Calculated mean nearest-neighbour distance, net spin moment per atom and formation energy for crystals of space group R3m

Below are 6 crystals of space group R3m with their mean nearest-neighbour distance, net spin moment per atom and formation energy, all computed at the PBE+D3(BJ) level using VASP 6.6.1.

```
crystal   mean nearest-neighbour distance (Å)  net moment per atom (μB)  formation energy (eV/atom)
MgCrPCl                                  2.49                       1.0                      -0.668
NiBrCl                                   2.44                       0.7                      -0.646
NiICl                                    2.53                       0.7                      -0.519
VTeSe                                    2.55                       0.3                      -0.488
VS2                                      2.34                       0.3                      -0.992
ScCuAsCl                                 2.45                       0.1                      -0.663
```

In this set, the formation energy is highest for VTeSe (-0.488 eV/atom) and lowest for VS2 (-0.992 eV/atom). Crystals with a larger mean nearest-neighbour distance tend to have a higher formation energy as well. Compare MgCrPCl and NiBrCl: MgCrPCl has the larger mean nearest-neighbour distance, 2.49 Å against 2.44 Å, yet its formation energy of -0.668 eV/atom is lower than the -0.646 eV/atom found for NiBrCl.